## Calculated Poisson's ratio, density and Debye temperature for crystals of space group P6_3/m

The table below lists Poisson's ratio, density and Debye temperature for 7 crystals of space group P6_3/m, calculated with r2SCAN in the unnamed plane-wave code.

| crystal | Poisson's ratio | density (g/cm³) | elastic Debye temperature (K) |
|---|---|---|---|
| Nb3Te4 | 0.24 | 7.068 | 257.8 |
| Sr3GaN3 | 0.25 | 4.636 | 367.9 |
| Nb3Se4 | 0.25 | 6.398 | 316.6 |
| Nb3S4 | 0.25 | 4.946 | 408.2 |
| Si3N4 | 0.28 | 3.201 | 973.7 |
| Ge3N4 | 0.31 | 5.271 | 589.0 |
| Sn3N4 | 0.36 | 5.874 | 335.5 |

- The density is highest for Nb3Te4, with 7.068 g/cm³, and lowest for Si3N4, with 3.201 g/cm³.
- Crystals with a higher Debye temperature tend to have a lower density, though not in every case.
- Compare Ge3N4 and Sr3GaN3: Debye temperature 589.0 K and 367.9 K, density 5.271 g/cm³ and 4.636 g/cm³. Here the crystal with the higher Debye temperature has the higher density, against the trend.